**Calculated maximum shift of a host atom, defect formation energy and outward shift of the neighbours for titanium vacancies**

What you see in the table are the maximum shift of a host atom, defect formation energy and outward shift of the neighbours of 11 titanium vacancies, calculated with PBEsol using VASP.

| crystal | crystal structure | defect | max. shift of a host atom (Å) | defect formation energy (eV) | mean outward shift of neighbours (Å) |
|---|---|---|---|---|---|
| Ti | hcp | Ti vacancy, cell of 35 atoms | 0.045 | 2.18 | -0.02 |
| TiPtSn | half-Heusler | Ti vacancy, cell of 23 atoms | 0.066 | 3.93 | 0.07 |
| Ti3TaAl8 | Imm2 | Ti vacancy (site 2 of 3), cell of 23 atoms | 0.075 | 2.22 | -0.03 |
| Ti2N | P4_2/mnm | Ti vacancy, cell of 23 atoms | 0.101 | 4.08 | 0.02 |
| HfTi2CN2 | P3m1 | Ti vacancy (next to 6 N), +2.4% biaxial strain in the (0001) plane, cell of 23 atoms | 0.105 | 4.28 | 0.10 |
| Hf2TiCN2 | P3m1 | Ti vacancy, cell of 23 atoms | 0.109 | 5.18 | 0.09 |
| HfTi3CN | Amm2 | Ti vacancy (next to 1 C and 2 N), cell of 23 atoms | 0.153 | 4.21 | 0.07 |
| SrCaTi2O6 | I-42m | Ti vacancy, cell of 39 atoms | 0.214 | 15.47 | 0.08 |
| La2Ti2SiO9 | C2/m | Ti vacancy (site 1 of 2), cell of 27 atoms | 0.318 | 15.03 | 0.19 |
| TiNiSi2 | Pmmn | Ti vacancy, cell of 31 atoms | 0.331 | 1.79 | -0.10 |
| ZrTi3O8 | Cm | Ti vacancy (site 3 of 3), cell of 35 atoms | 0.587 | 15.73 | 0.14 |

If you scan the outward shift of the neighbours column, the top value belongs to the Ti vacancy in La2Ti2SiO9 with 0.19 Å and the bottom value to the Ti vacancy in TiNiSi2 with -0.10 Å. In general, a larger outward shift of the neighbours comes with a higher defect formation energy in this table, with some exceptions. Not every pair fits. For the Ti vacancy in HfTi2CN2 the outward shift of the neighbours is 0.10 Å and for the Ti vacancy in SrCaTi2O6 it is 0.08 Å, so the Ti vacancy in HfTi2CN2 is ahead there. Its defect formation energy, however, is lower: 4.28 eV for the Ti vacancy in HfTi2CN2, 15.47 eV for the Ti vacancy in SrCaTi2O6. Group the crystals into those that contain oxygen, 3 of them, and the others. The mean outward shift of the neighbours is 0.14 Å for the first group and 0.03 Å for the second.

These defect energies are for neutral defects, with atoms exchanged with the pure elements.